## Crystals of four elements: band gaps

Below are r2SCAN values of band gaps for 8 crystals of four elements, obtained with the unnamed code. Structures were relaxed beforehand with PBEsol. The column of mean atomic mass follows directly from each formula.

| crystal | band gap (eV) | mean atomic mass (u) |
|---|---|---|
| GdScCuO4 (Cmcm) | 0.000 | 47.1 |
| CeYCo6B4 (P6/mmm) | 0.000 | 52.2 |
| Ti2VCN2 (P3m1) | 0.000 | 31.1 |
| Pb4TeSe2S (P4mm) | 0.519 | 143.3 |
| Ga2InBN4 (P3m1) | 1.186 | 40.1 |
| Nb2Fe8WMo (P3m1) | 0.000 | 76.0 |
| AlIn2SbP2 (Imm2) | 0.759 | 73.4 |
| VGaCu2Se4 (I-4) | 0.782 | 70.5 |

Sorting by band gap reveals no consistent pattern in the mean atomic mass.